### Volume per atom, formation energy and density of crystals of space group Imma

Values of volume per atom, formation energy and density for 8 crystals of space group Imma. They were calculated in GPAW with PBE.

```
crystal,volume per atom (Å³),formation energy (eV/atom),density (g/cm³)
Li2ZrTi,20.09,0.10,3.162
InTl,28.91,0.02,9.168
MgAl,19.37,0.02,2.198
LuGaPb,25.22,-0.16,9.918
Na2BiSbSe4,26.87,-0.68,5.350
LiBiI4,40.91,-0.85,4.895
BaCaCl2F2,21.60,-3.19,3.668
MgF2,18.76,-3.42,1.839
```

LiBiI4 has the largest volume per atom in the table, 40.91 Å³. MgF2 has the smallest volume per atom, 18.76 Å³. A larger volume per atom mostly goes with a higher density in this table. LiBiI4 goes against this: its volume per atom is larger than that of LuGaPb (40.91 Å³ against 25.22 Å³), yet its density is lower (4.895 g/cm³ against 9.918 g/cm³). The density follows from two numbers: mean atomic mass (u) and volume per atom (Å³). Divide the first by the second and multiply by 1.6605 for g/cm³.